The table lists mean nearest-neighbour distance and formation energy for 10 crystals of space group Pm, calculated with PBEsol in Quantum ESPRESSO 7.5. The atomic mass column is taken from the chemical formula alone. Calculations of this kind leave open whether all these crystals can be made. Some exist only on paper.

\begin{tabular}{lrrr}
\hline
crystal & mean nearest-neighbour distance (Å) & mean atomic mass (u) & formation energy (eV/atom) \\
\hline
Ni2Pt2SiGe3 & 2.373 & 94.19 & -0.4966 \\
NbRu2CN2 & 1.966 & 55.85 & -0.0085 \\
NbMo2CN2 & 2.028 & 54.14 & -0.5847 \\
AlGa4In3P8 & 2.388 & 56.13 & -0.3318 \\
Ti3VSi2Ge2 & 2.485 & 49.50 & -0.6484 \\
TiNb5W2C4 & 2.137 & 77.34 & -0.5026 \\
NiPd3Ir2Si3 & 2.362 & 94.07 & -0.6094 \\
YAlGa2As4 & 2.483 & 69.38 & -0.4026 \\
Ga2InBAs4 & 2.293 & 70.60 & -0.0453 \\
In2AgAu2Pd5 & 2.740 & 126.35 & -0.1630 \\
\hline
\end{tabular}

Formation energy ranges from -0.6484 eV/atom for Ti3VSi2Ge2 to -0.0085 eV/atom for NbRu2CN2. In this table the mean atomic mass and the formation energy show no clear relation.